We calculated the elastic constant C44 and Poisson's ratio of 6 crystals that contain zinc with Stillinger-Weber. The calculations were run in LAMMPS, and the results are collected in the table below.

```
crystal	C44 (GPa)	Poisson's ratio
ZnCdSe2 (R3m)	24.53	0.2863
Zn3CdSe3S (R3m)	31.49	0.2973
Zn2Cd2HgS5 (R3m)	29.65	0.3040
Zn4CdTe2S3 (R3m)	27.91	0.3250
Zn5CdTe5S (P3m1)	21.49	0.3268
HgZnTe2 (P3m1)	13.67	0.3408
```

Among these crystals the Poisson's ratio is highest for HgZnTe2 and lowest for ZnCdSe2, with values of 0.3408 and 0.2863. The elastic constant C44 and the Poisson's ratio tend to run in opposite directions here. Where the elastic constant C44 is higher, the Poisson's ratio is mostly lower. Compare Zn2Cd2HgS5 with ZnCdSe2: the elastic constant C44 of Zn2Cd2HgS5 is higher (29.65 GPa against 24.53 GPa), while its Poisson's ratio is higher (0.3040 against 0.2863). This runs against the tendency. Averaged over the 3 crystals that contain tellurium, the Poisson's ratio is 0.3309, compared with 0.2959 for the rest.